**Minimum direct gaps across a set of crystals that contain cadmium**

In this section we turn to 8 crystals that contain cadmium, whose minimum direct gaps were calculated with HSE06@PBE using GPAW 26.7.0 and are set out in the table below. The geometries on which these values rest were obtained earlier by relaxation with r2SCAN. The column of mean atomic masses is derived from the formulae and does not depend on the calculations.

```
crystal	structure	minimum direct gap (eV)	mean atomic mass (u)
Zn2Cd2Te2SeS	Pmm2	1.24	90.23
RbCdCl3	P6_3mc	4.82	60.85
CdHgS2	Pca2_1	1.21	94.28
ZnCd3S4	Cm	2.22	66.36
CdSe	zinc blende	1.31	95.69
Cd2HgF6	P-3m1	3.91	59.93
ZnIn4CdSe8	C2	1.75	90.63
CdPbSe2	P-4m2	1.63	119.39
```

The largest minimum direct gap in the table belongs to RbCdCl3 and the smallest to CdHgS2, the two values being 4.82 eV and 1.21 eV. The minimum direct gap and the mean atomic mass tend to run in opposite directions: where the minimum direct gap is larger, the mean atomic mass is mostly lower. Compare CdPbSe2 and Zn2Cd2Te2SeS. Although the minimum direct gap of CdPbSe2 is larger (1.63 eV against 1.24 eV), its mean atomic mass (119.39 u) is higher than the 90.23 u of Zn2Cd2Te2SeS. Averaged over the 4 crystals that contain selenium, the minimum direct gap comes to 1.48 eV, compared with 3.04 eV for the remainder.